Summary of density and band gap for crystals of space group Cmc2_1

This memo covers 7 crystals of space group Cmc2_1. Their density and band gap were calculated with VASP using PBE, and the results are tabulated below.

<table>
<tr><th>crystal</th><th>density (g/cm³)</th><th>band gap (eV)</th></tr>
<tr><td>Zr3S2</td><td>5.49</td><td>0.0</td></tr>
<tr><td>Al2InN3</td><td>4.80</td><td>2.2</td></tr>
<tr><td>Ga2InAs3</td><td>5.18</td><td>0.0</td></tr>
<tr><td>AlIn2N3</td><td>5.92</td><td>0.9</td></tr>
<tr><td>MgGe2N3</td><td>4.62</td><td>0.0</td></tr>
<tr><td>Ge2Sb2Te</td><td>5.43</td><td>0.0</td></tr>
<tr><td>CaGe2N3</td><td>4.51</td><td>0.0</td></tr>
</table>

At the top of the range for density is AlIn2N3, with 5.92 g/cm³. At the bottom is CaGe2N3, with 4.51 g/cm³. The band gap shows no clear dependence on the density in these results. Averaged over the 3 crystals that contain germanium, the density is 4.85 g/cm³. For the others the mean is 5.35 g/cm³.